The table below lists the mean nearest-neighbour distance and maximum zone-centre phonon frequency without LO shift of 8 crystals that contain cobalt, all of which were calculated with PET-OMat-S in UPET 0.3.1.

\begin{tabular}{lrrr}
\hline
crystal & structure & mean nearest-neighbour distance (Å) & max. phonon at Γ, no LO shift (cm⁻¹) \\
\hline
GaCoAgAu & P4mm & 2.61 & 218.86 \\
Co2NiCuSn2 & Immm & 2.55 & 238.68 \\
Al6Co2NiRu3 & Cmmm & 2.54 & 359.58 \\
AlCo8W3 & R3m & 2.46 & 411.01 \\
Mn4Co2SiGe & P-4m2 & 2.45 & 333.76 \\
AlCoCu & half-Heusler & 2.39 & 299.32 \\
Co3PtSi8 & Pmmm & 2.34 & 411.79 \\
CaCoF6 & R-3m & 1.90 & 595.73 \\
\hline
\end{tabular}

The two ends of the range of maximum zone-centre phonon frequency without LO shift are CaCoF6, with the highest maximum zone-centre phonon frequency without LO shift of 595.73 cm⁻¹, and GaCoAgAu, with the lowest maximum zone-centre phonon frequency without LO shift of 218.86 cm⁻¹. Crystals with a higher maximum zone-centre phonon frequency without LO shift tend to have a smaller mean nearest-neighbour distance, although this is a general tendency and not a strict rule. An example that breaks the trend is Al6Co2NiRu3, whose maximum zone-centre phonon frequency without LO shift of 359.58 cm⁻¹ is higher than the 299.32 cm⁻¹ of AlCoCu, but whose mean nearest-neighbour distance of 2.54 Å is larger than the 2.39 Å of AlCoCu.